### Crystals that contain aluminium: effective electron mass, effective hole mass and minimum direct gap

What follows are the calculated effective electron mass, effective hole mass and minimum direct gap of 13 crystals that contain aluminium. The method was r2SCAN, and the program was VASP. These calculations start from structures relaxed with PBE. The mean atomic mass comes from the formula alone, not from the calculations. Computing a crystal's properties does not show that it can be made. Several of these crystals exist only on paper.

| crystal | mean atomic mass (u) | electron mass (mₑ) | hole mass (mₑ) | minimum direct gap (eV) |
|---|---|---|---|---|
| Al2O3 (Ia-3) | 20.39 | 0.38 | 4.030 | 6.05 |
| LuSc2AlO6 (R3) | 38.79 | 1.92 | 1.998 | 4.99 |
| LuYAl2O6 (P-3m1) | 41.38 | 0.40 | 1.206 | 4.60 |
| LaLuAl2O6 (I-42m) | 46.38 | 0.73 | 1.068 | 4.40 |
| AlInS3 (P6_3/mmc) | 47.60 | 0.17 | 0.916 | 1.58 |
| BaZrAl2O6 (P4/mmm) | 37.85 | 0.65 | 0.859 | 2.48 |
| Al3Ga4InN8 (Cm) | 36.67 | 0.21 | 0.715 | 2.16 |
| Al4P3N (P-43m) | 26.86 | 0.26 | 0.417 | 0.97 |
| Al5AsP4 (R3m) | 33.37 | 0.33 | 0.386 | 2.69 |
| Al2GaP2N (I-4m2) | 33.27 | 0.16 | 0.312 | 0.74 |
| Al2Ga2As3P (Cm) | 56.14 | 0.10 | 0.201 | 1.30 |
| AlInSbP (P3m1) | 73.63 | 0.09 | 0.185 | 0.32 |
| Ga3AlAs4 (Amm2) | 66.98 | 0.05 | 0.122 | 0.84 |

The effective electron mass is largest for LuSc2AlO6 (1.92 mₑ) and smallest for Ga3AlAs4 (0.05 mₑ). The effective electron mass and the minimum direct gap mostly move together. A larger effective electron mass usually comes with a larger minimum direct gap.

Compare LaLuAl2O6 with Al2O3. The effective electron mass is 0.73 mₑ for LaLuAl2O6 and 0.38 mₑ for Al2O3. The minimum direct gap is 4.40 eV for LaLuAl2O6 and 6.05 eV for Al2O3. So LaLuAl2O6 has the larger effective electron mass but the smaller minimum direct gap. The mean effective electron mass comes to 1.02 mₑ for the 3 crystals that contain lutetium. It comes to 0.24 mₑ for all the others.